Calculated electron affinity, minimum direct gap and energy above the bulk for sheets that contain phosphorus

For 7 sheets that contain phosphorus we calculated the electron affinity, minimum direct gap and energy above the bulk with rVV10, using the unnamed code, and the results are collected in the table below.

| crystal | form | electron affinity (eV) | minimum direct gap (eV) | energy above the bulk (J/m²) |
|---|---|---|---|---|
| AgBP2S6 | 2 layers | 4.66 | 1.16 | 0.3 |
| GaAsP2Se6 | 2 layers | 4.53 | 0.97 | 0.3 |
| MgPSe3 | 3 layers | 4.16 | 1.90 | 0.3 |
| AlB3P4 | 2 layers | 4.98 | 0.31 | 0.4 |
| SiP | 3 layers | 4.18 | 1.24 | 0.4 |
| BP | 4 layers | 5.00 | 0.23 | 0.4 |
| Ge3As2P | single layer | 4.09 | 1.43 | 0.4 |

The minimum direct gap is largest for MgPSe3 (1.90 eV) and smallest for BP (0.23 eV). On the whole, crystals with a larger minimum direct gap tend to have a smaller electron affinity, although the trend is not without exceptions. A counterexample is AgBP2S6, whose minimum direct gap (1.16 eV) is larger than that of GaAsP2Se6 (0.97 eV) but whose electron affinity (4.66 eV) is larger than the value for GaAsP2Se6 (4.53 eV). Taken as a group, the 3 crystals that contain boron average 0.57 eV in minimum direct gap, against 1.39 eV for all other entries.